A data brief on crystals of two elements: effective hole mass and band gap

The effective hole mass and band gap shown for the following 12 crystals of two elements were obtained by calculation, with GLLB-SC as the method and GPAW 26.7.0 as the code. All geometries had been relaxed with HSE06 prior to the calculations reported here. The mean atomic mass comes from the formula of each crystal rather than from the calculations.

| crystal | structure | hole mass (mₑ) | band gap (eV) | mean atomic mass (u) |
|---|---|---|---|---|
| ZnTe | P6_422 | 0.1 | 0.74 | 96 |
| CdSe | zinc blende | 0.2 | 1.38 | 96 |
| CdTe | wurtzite | 0.2 | 1.37 | 120 |
| BeTe | zinc blende | 0.3 | 3.11 | 68 |
| CaSe | CsCl type | 0.4 | 2.31 | 60 |
| BeSe | zinc blende | 0.4 | 4.20 | 44 |
| BeSe | NiAs type | 0.4 | 1.18 | 44 |
| CaF2 | fluorite | 0.7 | 12.88 | 26 |
| In2S3 | R-3c | 0.8 | 1.59 | 65 |
| Ta2O5 | C2/m | 1.4 | 5.77 | 63 |
| Si3N4 | P31c | 1.5 | 7.64 | 20 |
| TiO2 | I4_1/amd | 1.8 | 4.35 | 27 |

Crystals with a higher mean atomic mass tend to have a smaller effective hole mass. For In2S3 and BeSe (zinc blende), the relation is reversed. The mean atomic mass of In2S3 is higher (65 u against 44 u), but its effective hole mass is larger (0.8 mₑ against 0.4 mₑ). Ta2O5 and BeSe (NiAs type) also run against the tendency: Ta2O5 has the higher mean atomic mass (63 u against 44 u), yet its effective hole mass is larger (1.4 mₑ against 0.4 mₑ). The 3 crystals that contain tellurium have a mean effective hole mass of 0.2 mₑ, while the others have a mean of 0.8 mₑ. Of all entries, ZnTe shows the smallest effective hole mass, 0.1 mₑ, while TiO2 shows the largest, 1.8 mₑ.